Here I collect 9 films with (100) faces together with their surface energy and mean nearest-neighbour distance. All values come from my own MACE-MPA-0 calculations in MACE.

```
crystal         crystal structure    film  surface energy (J/m²)  mean nearest-neighbour distance (Å)
InCu3O2(100)                   P2   9.1 Å                    0.4                                1.911
Mg3ZnO4(100)               I4/mmm   4.3 Å                    0.7                                2.123
GeSnO4(100)                 I-4m2   5.8 Å                    0.8                                1.903
SiO2(100)                P4_12_12   7.6 Å                    0.5                                1.630
CoNiSi4(100)                 C2/m   6.2 Å                    1.3                                2.292
HfSi(100)                    Pnma  17.2 Å                    2.3                                2.547
SrFePdGe2(100)              I-4m2   8.5 Å                    1.0                                2.581
SnSiO4(100)                   I-4   5.3 Å                    0.6                                1.715
TiPtSi2(100)               Pmn2_1   4.0 Å                    1.2                                2.487
```

If I compare two crystals from the table, the one with the larger mean nearest-neighbour distance more often than not has the higher surface energy. Not every pair fits. For InCu3O2(100) and SnSiO4(100) the mean nearest-neighbour distance is 1.911 Å and 1.715 Å, the surface energy 0.4 J/m² and 0.6 J/m², so InCu3O2(100) has the lower surface energy in spite of its larger mean nearest-neighbour distance.

Another exception I want to point out is SrFePdGe2(100) against CoNiSi4(100): SrFePdGe2(100) has the larger mean nearest-neighbour distance (2.581 Å versus 2.292 Å), but its surface energy of 1.0 J/m² is lower than the 1.3 J/m² of CoNiSi4(100). A near match in mean nearest-neighbour distance, 2.547 Å for HfSi(100) and 2.581 Å for SrFePdGe2(100), does not carry over to the surface energy, which is 2.3 J/m² and 1.0 J/m².